# Change in volume per atom and distance to the site's neighbours computed for antimony-doped crystals

We calculated the change in volume per atom and distance to the site's neighbours of 9 antimony-doped crystals with PET-OMAD-S, using UPET, and the results are collected in the following table.

```
crystal      crystal structure                      defect  change in volume (%)  mean distance to neighbours (Å)
Si4GeC5                    I-4  Sb-doped, cell of 40 atoms                  1.47                             2.08
HfSnS4                    P2_1  Sb-doped, cell of 24 atoms                 11.50                             2.54
Al5GaAs3P2N                 Cm  Sb-doped, cell of 36 atoms                  2.15                             2.55
Sr2ZnBiP                P2_1/m  Sb-doped, cell of 30 atoms                 −0.60                             2.65
CdS                zinc blende  Sb-doped, cell of 32 atoms                  1.86                             2.67
LiAlGe            half-Heusler  Sb-doped, cell of 48 atoms                  1.29                             2.74
Mg2Pb4SeS5                P3m1  Sb-doped, cell of 36 atoms                 −0.78                             2.84
HfSnTe2S2                 Imma  Sb-doped, cell of 24 atoms                 −1.14                             2.95
Au5Sn                      R32  Sb-doped, cell of 24 atoms                  0.42                             2.96
```

The change in volume per atom tends to be smaller where the distance to the site's neighbours is larger, although the trend is not strict. Not all crystals follow this pattern. The distance to the site's neighbours is larger for Sb-doped Al5GaAs3P2N (2.55 Å) than for Sb-doped Si4GeC5 (2.08 Å), whereas the change in volume per atom of Sb-doped Al5GaAs3P2N (2.15 %) is larger than that of Sb-doped Si4GeC5 (1.47 %). A further exception is found for Sb-doped LiAlGe and Sb-doped Sr2ZnBiP. Although Sb-doped LiAlGe has the larger distance to the site's neighbours (2.74 Å against 2.65 Å), its change in volume per atom is larger than that of Sb-doped Sr2ZnBiP (1.29 % against −0.60 %). The distance to the site's neighbours of Sb-doped HfSnS4 (2.54 Å) is close to that of Sb-doped Al5GaAs3P2N (2.55 Å), whereas the change in volume per atom is clearly different, 11.50 % against 2.15 %.